Below you will find 11 point defects in crystals that contain silicon, together with their maximum atomic spin moment and gap between filled and empty levels. These numbers were calculated using GPAW and PBE. These calculations start from crystal structures that had been relaxed with another method, namely LDA.

```
crystal,crystal structure,defect,max. spin moment of an atom (μB),gap between filled and empty levels (eV)
Si9Ge3N16,P1,"N vacancy (site 7 of 16), cell of 27 atoms",0.16,0.25
SiO2,P4_12_12,"F interstitial, cell of 25 atoms",0.18,0.34
HfSi2N4,Pm,25% Ga,0.18,0.00
SiGeO4,Pc,"B-doped, cell of 24 atoms",0.19,0.20
Si3N4,I-43d,"C-doped, cell of 28 atoms",0.22,0.85
In2Si2O7,C2/m,14.3% N,0.26,0.55
Si3SnO8,Cmmm,12.5% N,0.27,0.39
SiGeN2O,Cc,"N interstitial, cell of 31 atoms",0.33,1.35
SnSiO4,Cmmm,"Si vacancy, cell of 23 atoms",0.35,0.00
Si3Ge3N8,Pm,"Ge vacancy (site 1 of 3), cell of 27 atoms",0.35,0.00
Si2GeN4,Pm,"Ge vacancy (site 2 of 2), cell of 27 atoms",0.37,0.00
```

The maximum atomic spin moment ranges from 0.16 μB for the N vacancy in Si9Ge3N16 up to 0.37 μB for the Ge vacancy in Si2GeN4. In this table, the maximum atomic spin moment and the gap between filled and empty levels show no clear relation to each other.